Using GPAW 26.7.0, the substitution energy and distance to the site's neighbours of the 7 gallium-doped crystals collected in this table were computed with PBE+D3(BJ).

```
crystal    crystal structure                                                             defect  substitution energy (eV)  mean distance to neighbours (Å)
WMoTeS3                 P3m1                                         Ga-doped, cell of 36 atoms                      2.93                             2.72
ZrSnS4                  P3m1                                         Ga-doped, cell of 24 atoms                      0.83                             2.50
GeSnS4                  P3m1                                         Ga-doped, cell of 24 atoms                      0.58                             2.47
ZrSnSe2S2               P3m1                                         Ga-doped, cell of 24 atoms                      0.45                             2.51
ZrSnSe4                 P2/m  Ga-doped, −3% biaxial strain in the (100) plane, cell of 24 atoms                      0.19                             2.63
NbSnS4                 P-3m1                                         Ga-doped, cell of 24 atoms                      0.06                             2.45
Pt2TeSe2S                  –                                  Ga-doped, sheet, cell of 24 atoms                     −0.10                             2.69
```

At the upper end of the range of distance to the site's neighbours lies Ga-doped WMoTeS3 with 2.72 Å, and at the lower end Ga-doped NbSnS4 with 2.45 Å. No clear relation between the distance to the site's neighbours and the substitution energy is apparent in this table.

All defects are treated as neutral. Their energies are given for atoms exchanged with the pure elements.